**The Young's modulus, minimum optical phonon frequency and band gap of crystals of three elements as calculated**

Below are 16 crystals of three elements with their Young's modulus, minimum optical phonon frequency and band gap. All values are calculated, with PBE in VASP.

```
crystal   structure  Young's modulus (GPa)  min. optical phonon at Γ (cm⁻¹)  band gap (eV)
LiBeAs       P4/nmm                     85                           109.28           1.00
Ta2AlCu        Pmmm                    181                            74.56           0.00
Al4AsP3         R3m                    114                            70.16           1.35
CoNiW2         Pmmm                    314                            81.48           0.00
Ca3PF3        Pm-3m                     82                          -145.99           2.34
CsK3Cl4        R-3m                     21                            43.04           4.93
CsRbF2       P4/mmm                     29                            49.08           5.09
RuBiO3          R3c                    141                            74.55           0.00
ZrTa2N3       P-62m                    410                           161.91           0.00
Mg4CdSe5        R3m                     43                            29.29           1.63
Mg3ZnO4       Pm-3m                    254                           178.66           2.12
W2MoSi6        Fmmm                    434                           135.96           0.00
PtIrMo6        Pm-3                    246                            89.99           0.00
Ta2CoMo     Heusler                    239                           140.29           0.00
ZnPdO2         Pmna                     95                           -36.80           0.90
Al4BiP3        Amm2                     93                            39.46           0.00
```

The minimum optical phonon frequency ranges from -145.99 cm⁻¹ for Ca3PF3 to 178.66 cm⁻¹ for Mg3ZnO4. Crystals with a higher Young's modulus mostly have a higher minimum optical phonon frequency as well. The tendency does not hold for RuBiO3 and LiBeAs. The Young's modulus of RuBiO3 is higher (141 GPa against 85 GPa), but its minimum optical phonon frequency (74.55 cm⁻¹) is lower than that of LiBeAs (109.28 cm⁻¹). Separating out the 3 crystals that contain phosphorus gives a mean minimum optical phonon frequency of -12.12 cm⁻¹ for them and 87.02 cm⁻¹ for the rest. Calculated with PBE, band gaps are usually smaller than those found in measurements. A negative value among the phonon frequencies below marks an imaginary frequency, and a structure with such a mode is not stable in this form.